Mean nearest-neighbour distance and surface energy of films that contain germanium

19 films that contain germanium listed. Their mean nearest-neighbour distance and surface energy were calculated with SevenNet-l3i5, run in SevenNet 0.13.0.

<table>
<tr><th>crystal</th><th>crystal structure</th><th>film</th><th>mean nearest-neighbour distance (Å)</th><th>surface energy (J/m²)</th></tr>
<tr><td>ThGe2(100)</td><td>Cmmm</td><td>8.0 Å</td><td>2.7462</td><td>0.870</td></tr>
<tr><td>LaSiGe(100)</td><td>I-4m2</td><td>6.4 Å</td><td>2.6641</td><td>0.719</td></tr>
<tr><td>NbWSi2Ge2(100)</td><td>C2/m</td><td>12.2 Å</td><td>2.6551</td><td>0.975</td></tr>
<tr><td>NbWGe4(110)</td><td>C2/m</td><td>12.4 Å</td><td>2.6389</td><td>1.038</td></tr>
<tr><td>LaPtGe(110)</td><td>I4_1md</td><td>4.6 Å</td><td>2.6088</td><td>0.887</td></tr>
<tr><td>TiSiGe(001)</td><td>C2/c</td><td>8.7 Å</td><td>2.5944</td><td>1.431</td></tr>
<tr><td>TiVGe4(110)</td><td>F222</td><td>8.5 Å</td><td>2.5601</td><td>1.285</td></tr>
<tr><td>TiPtGe(110)</td><td>half-Heusler</td><td>8.5 Å</td><td>2.5436</td><td>1.381</td></tr>
<tr><td>PtGe(001)</td><td>Pnma</td><td>9.1 Å</td><td>2.5168</td><td>0.877</td></tr>
<tr><td>Ge2TeS(010)</td><td>Cm</td><td>6.1 Å</td><td>2.4978</td><td>0.276</td></tr>
<tr><td>MnAlGe(100)</td><td>P4/nmm</td><td>5.8 Å</td><td>2.4976</td><td>1.268</td></tr>
<tr><td>Pt2SiGe(100)</td><td>Pmn2_1</td><td>5.4 Å</td><td>2.4520</td><td>1.146</td></tr>
<tr><td>TiNiGe(010)</td><td>Pnma</td><td>7.5 Å</td><td>2.4273</td><td>1.758</td></tr>
<tr><td>PdPtSiGe(010)</td><td>Pmc2_1</td><td>18.5 Å</td><td>2.4234</td><td>1.510</td></tr>
<tr><td>Ag2GeTeS2(010)</td><td>Imm2</td><td>5.9 Å</td><td>2.3901</td><td>0.191</td></tr>
<tr><td>Ni2SiGe(001)</td><td>P2_1/m</td><td>17.0 Å</td><td>2.3136</td><td>0.991</td></tr>
<tr><td>BeGeAs2(11-20)</td><td>R3m</td><td>3.8 Å</td><td>2.2626</td><td>0.553</td></tr>
<tr><td>SiGe2C(11-20)</td><td>R3m</td><td>3.5 Å</td><td>2.0457</td><td>0.831</td></tr>
<tr><td>Si3GeC2(100)</td><td>I-4m2</td><td>8.2 Å</td><td>1.9590</td><td>1.302</td></tr>
</table>

In this table, surface energy does not track mean nearest-neighbour distance in any visible way.